Here we compare 7 crystals that contain phosphorus. We calculate their minimum direct gaps with PBEsol, using SIESTA. All structures here are relaxed beforehand with PBE. The formula gives the mean atomic mass directly, independent of the calculations. Such calculations say nothing about whether each crystal can be made. Some of the crystals listed exist only on paper.

| crystal | structure | mean atomic mass (u) | minimum direct gap (eV) |
|---|---|---|---|
| LiP5 | Pna2_1 | 26.97 | 1.2 |
| ScAl2BP4 | P3m1 | 29.20 | 0.8 |
| Mg2SiSnP4 | C2 | 39.91 | 1.6 |
| AlGa5P6 | Cm | 46.79 | 1.6 |
| GaInP2 | P3m1 | 61.62 | 0.5 |
| AlGaSbP | I2_12_12_1 | 62.36 | 0.4 |
| AlGa3In4As2P6 | Pm | 64.44 | 0.2 |

- On the whole, the crystals with the larger minimum direct gap have the lower mean atomic mass.
- Compare AlGa5P6 and ScAl2BP4. The minimum direct gap of AlGa5P6 is larger, 1.6 eV against 0.8 eV, but its mean atomic mass is higher: 46.79 u against 29.20 u.
- On average, the minimum direct gap is 0.7 eV for the 4 crystals that contain gallium and 1.2 eV for the others.